**Computed mean nearest-neighbour distance and density for crystals of space group P-6m2**

Listed here are 15 crystals of space group P-6m2 together with their mean nearest-neighbour distance and density. All values were obtained from r2SCAN+rVV10 calculations carried out in VASP 6.6.1. Calculations of this kind do not show whether all of these crystals can be made, and some of them exist only on paper.

| crystal | mean nearest-neighbour distance (Å) | density (g/cm³) |
|---|---|---|
| W3MoSe8 | 2.5335 | 8.5 |
| KIn9CoNi | 2.7788 | 7.1 |
| Mo2Te2SeS | 2.5920 | 6.9 |
| ZrMoTe4 | 2.8225 | 6.8 |
| NbW2MoS8 | 2.4230 | 6.1 |
| ScIn2Bi2As | 2.7401 | 6.1 |
| ZrMoSe4 | 2.6195 | 6.0 |
| MnTeS | 2.5677 | 5.3 |
| ZnSnTe2 | 2.7374 | 4.9 |
| Ga2TeS | 2.4599 | 4.8 |
| ZrMoS4 | 2.4922 | 4.3 |
| SnC3 | 1.8664 | 4.1 |
| TiSnS4 | 2.5265 | 3.9 |
| ZnSnS2 | 2.4154 | 3.8 |
| GaP | 2.2454 | 3.6 |

Among these crystals, W3MoSe8 shows the highest density (8.5 g/cm³), while GaP shows the lowest (3.6 g/cm³). In most cases, a crystal with a higher density than another also has the larger mean nearest-neighbour distance of the two. Compared with ScIn2Bi2As, W3MoSe8 has a higher density (8.5 g/cm³ versus 6.1 g/cm³) but a smaller mean nearest-neighbour distance (2.5335 Å versus 2.7401 Å), contrary to the general pattern. In the case of NbW2MoS8 and ZnSnTe2, too, the expected relation does not hold. The density of NbW2MoS8 is higher (6.1 g/cm³ versus 4.9 g/cm³ for ZnSnTe2), but the mean nearest-neighbour distance of NbW2MoS8 is smaller (2.4230 Å versus 2.7374 Å). Along ZrMoS4 4.3 g/cm³, ZrMoSe4 6.0 g/cm³, ZrMoTe4 6.8 g/cm³, where a single element is exchanged for the one below it in the periodic table, every step brings an increase in density.